Computed band gap and ionisation energy of selected films with (11-20) faces

This table collects calculated band gap and ionisation energy for 9 films with (11-20) faces. The calculations were carried out in VASP with PBE. All structures had first been relaxed with PBEsol, and these relaxed structures were then used for the calculations.

| crystal | crystal structure | film | band gap (eV) | ionisation energy (eV) |
|---|---|---|---|---|
| LiNbO3(11-20) | R3c | 5.1 Å | 3.6 | 6.31 |
| LaOF(11-20) | R-3m | 6.0 Å | 3.4 | 4.51 |
| Cd3TeSeS(11-20) | P3m1 | 4.3 Å | 2.0 | 5.62 |
| MgO2(11-20) | R-3m | 4.8 Å | 2.0 | 4.20 |
| AlBN2(11-20) | P3m1 | 12.8 Å | 1.8 | 4.44 |
| GaAlAs2(11-20) | P3m1 | 10.0 Å | 1.3 | 5.26 |
| CdHg2S3(11-20) | P3m1 | 8.3 Å | 1.0 | 5.65 |
| Ge2Sn(11-20) | P3m1 | 8.5 Å, H-capped | 0.7 | 4.45 |
| Al2GaP3(11-20) | P3m1 | 5.8 Å | 0.5 | 5.58 |

Knowing the ionisation energy of a crystal in this table does not say much about its band gap. With nearly equal ionisation energy, 5.62 eV for Cd3TeSeS(11-20) and 5.58 eV for Al2GaP3(11-20), the two crystals still have a clearly different band gap, 2.0 eV and 0.5 eV. The ionisation energy is highest for LiNbO3(11-20), at 6.31 eV, and lowest for MgO2(11-20), at 4.20 eV.